## Crystals of three elements and their calculated densities of states near the Fermi level

We consider 14 crystals of three elements. Their densities of states near the Fermi level, given in the table, are results of r2SCAN calculations carried out in VASP 6.6.1. Before these calculations, the structures were relaxed with a different method, PBE. The mean atomic mass in the table is not a result of the calculations. It follows directly from the chemical formula.

| crystal | DOS within 0.2 eV of the Fermi level (states/eV per atom) | mean atomic mass (u) |
|---|---|---|
| Al3PN2 (P3m1) | 0.091 | 23 |
| Si2Ge3Pb (P3m1) | 0.125 | 80 |
| Cu2GeSe3 (Imm2) | 0.153 | 73 |
| LaCu2Ge2 (I4/mmm) | 0.276 | 82 |
| Li3SeS2 (P4/mmm) | 0.286 | 27 |
| In2Cu3Ag3 (Pm) | 0.287 | 93 |
| Zr3Hf2N5 (R-3m) | 0.327 | 70 |
| ZrHfW4 (F-43m) | 0.380 | 168 |
| HfTi3N4 (Cmmm) | 0.416 | 47 |
| HfPtSi2 (Pmc2_1) | 0.457 | 107 |
| NbSeO (Cmmm) | 0.484 | 63 |
| Fe2Co3Ni3 (P-4m2) | 0.663 | 58 |
| Mn2HgGe (Pmmm) | 0.667 | 96 |
| MoSiC2 (P-4m2) | 0.677 | 37 |

No consistent connection between the density of states near the Fermi level and the mean atomic mass can be discerned in these data. The density of states near the Fermi level hardly distinguishes Li3SeS2 (0.286 states/eV per atom) from In2Cu3Ag3 (0.287 states/eV per atom). The mean atomic mass, however, does: 27 u for Li3SeS2, 93 u for In2Cu3Ag3.

For the 3 crystals that contain copper, the mean density of states near the Fermi level amounts to 0.239 states/eV per atom, compared with 0.416 states/eV per atom for the remainder of the table. The highest density of states near the Fermi level in the table belongs to MoSiC2 (0.677 states/eV per atom), the lowest to Al3PN2 (0.091 states/eV per atom).